Computed values: density and lattice parameter a of crystals of the WC type

Calculations with SevenNet-0 in SevenNet gave the density and lattice parameter a of 8 crystals of the WC type. These values are collected in the table. Mean atomic mass depends only on the formula. It is not a result of the calculations.

```
crystal  mean atomic mass (u)  density (g/cm³)   a (Å)
RuMo                    98.51           10.960  2.7860
HfSe                   128.73           10.910  3.5037
PbBi                   208.09           10.860  3.5173
HfTe                   153.05           10.852  3.6817
CoRu                    80.00           10.637  2.6563
HfS                    105.28           10.148  3.3920
CoAg                    83.40            9.500  2.7093
CrN                     33.00            6.773  2.6831
```

- Crystals with a larger lattice parameter a mostly have a higher mean atomic mass as well.
- HfTe is an exception. Its lattice parameter a is larger than that of PbBi, 3.6817 Å against 3.5173 Å. Yet its mean atomic mass is lower, 153.05 u against 208.09 u.
- Going down a group changes one element in HfS 3.3920 Å, HfSe 3.5037 Å, HfTe 3.6817 Å. The lattice parameter a increases at each step.
- The mean lattice parameter a is 3.5258 Å for the 3 crystals that contain hafnium. It is 2.8704 Å for the remaining ones.